Here are defect formation energy and maximum shift of a host atom for 7 point defects in crystals that contain silicon. Every value was calculated with PET-OMat-S, using UPET 0.3.1.

```json
[
  {"crystal": "BaPtSi3", "crystal structure": "I4mm", "defect": "C interstitial, cell of 26 atoms", "defect formation energy (eV)": 1.28, "max. shift of a host atom (Å)": 0.452},
  {"crystal": "Si5Ge", "crystal structure": "P-3m1", "defect": "Ge-on-Si antisite (site 1 of 5), cell of 48 atoms", "defect formation energy (eV)": 0.06, "max. shift of a host atom (Å)": 0.042},
  {"crystal": "Si14GeSn", "crystal structure": "P-42m", "defect": "Li interstitial, cell of 33 atoms", "defect formation energy (eV)": 0.09, "max. shift of a host atom (Å)": 0.068},
  {"crystal": "ZrTiSi2", "crystal structure": "Pmn2_1", "defect": "N interstitial, cell of 33 atoms", "defect formation energy (eV)": 0.22, "max. shift of a host atom (Å)": 0.146},
  {"crystal": "PtSi", "crystal structure": "Pnma", "defect": "Si-on-Pt antisite, cell of 32 atoms", "defect formation energy (eV)": 1.42, "max. shift of a host atom (Å)": 0.241},
  {"crystal": "LaNiSi", "crystal structure": "I4_1md", "defect": "Si-on-Ni antisite, cell of 30 atoms", "defect formation energy (eV)": -0.37, "max. shift of a host atom (Å)": 0.079},
  {"crystal": "Ti2SiGe", "crystal structure": "Pmmm", "defect": "Ti vacancy (site 2 of 2), −1.2% biaxial strain in the (100) plane, cell of 31 atoms", "defect formation energy (eV)": 1.67, "max. shift of a host atom (Å)": 0.167}
]
```

Mostly, the crystals with a higher defect formation energy also show a larger maximum shift of a host atom. The Ti vacancy in Ti2SiGe goes against this: its defect formation energy is higher than that of the C interstitial in BaPtSi3 (1.67 eV against 1.28 eV), yet its maximum shift of a host atom is smaller, 0.167 Å against 0.452 Å. For the 3 entries that contain germanium, the mean maximum shift of a host atom comes to 0.092 Å. The remaining crystals average 0.230 Å.

The defects are neutral, and their energies are for atoms exchanged with the pure elements.